Using VASP with rVV10, we obtained the formation energy, density of states near the Fermi level and maximum atomic spin moment of 6 crystals that contain phosphorus, listed in the table below. The mean atomic mass column is computed from the chemical formula alone.

| crystal | structure | formation energy (eV/atom) | mean atomic mass (u) | DOS within 0.2 eV of the Fermi level (states/eV per atom) | max. spin moment of an atom (μB) |
|---|---|---|---|---|---|
| Fe2P2Se3S3 | Cm | −0.19 | 50.7 | 0.651 | 3.171 |
| MnFePBr | Pmm2 | −0.12 | 55.4 | 0.655 | 2.495 |
| MnPSe3 | C2/m | −0.19 | 64.6 | 0.316 | 4.186 |
| CrPS3 | C2/m | −0.46 | 35.8 | 0.388 | 2.716 |
| Mn2SbPSe6 | R3 | −0.22 | 73.6 | 0.368 | 3.824 |
| CoPS3 | C2/m | −0.34 | 37.2 | 0.323 | 0.836 |

Of all entries, MnPSe3 has the largest maximum atomic spin moment, 4.186 μB, and CoPS3 the smallest, 0.836 μB. In most pairs of crystals, the one with the higher mean atomic mass also has the larger maximum atomic spin moment. An exception appears between MnFePBr (mean atomic mass 55.4 u, maximum atomic spin moment 2.495 μB) and Fe2P2Se3S3 (mean atomic mass 50.7 u, maximum atomic spin moment 3.171 μB). The mean atomic mass is higher for MnFePBr, but its maximum atomic spin moment is smaller. Crystals that contain selenium (3 in the table) reach a mean maximum atomic spin moment of 3.727 μB, compared with 2.016 μB for the rest. These results say nothing about whether every crystal here can be made. Some of them exist only on paper.